Calculations with SCAN+rVV10 in VASP gave the minimum direct gap, density, volume per atom and effective electron mass of the 13 crystals that contain oxygen listed here.

```
crystal           structure  minimum direct gap (eV)  density (g/cm³)  volume per atom (Å³)  electron mass (mₑ)
SiO2                  I-42d                      6.5             2.27                 14.64                 0.5
KNbO3                   R3m                      3.6             4.65                 12.86                 0.7
ZnO                wurtzite                      1.1             5.76                 11.74                 0.2
SrCaSn2O6            P4/mmm                      2.4             5.83                 13.13                 0.2
YAgO2                  R-3m                      3.4             5.83                 16.29                 0.6
TeO2               P4_12_12                      3.3             6.12                 14.44                 0.9
LaTaSn2O6             Fm-3m                      1.5             6.89                 15.74                 0.3
PdO2              CdI2 type                      1.8             6.90                 11.10                 0.7
ScTaSn2O6             Fm-3m                      2.2             7.02                 13.23                 0.3
KTaO3      cubic perovskite                      3.2             7.07                 12.60                 0.4
CaSn2PbO6            P4/mmm                      2.4             7.31                 13.19                 0.3
MgHfO3                  R-3                      5.6             7.45                 11.19                 2.1
ScTaPb2O6              Pmm2                      3.1             8.97                 13.63                 0.3
```

Crystals with a larger effective electron mass tended to have a larger minimum direct gap as well. The tendency did not hold for TeO2 and SiO2. With a larger effective electron mass (0.9 mₑ against 0.5 mₑ), TeO2 nevertheless had the smaller minimum direct gap of the two (3.3 eV against 6.5 eV).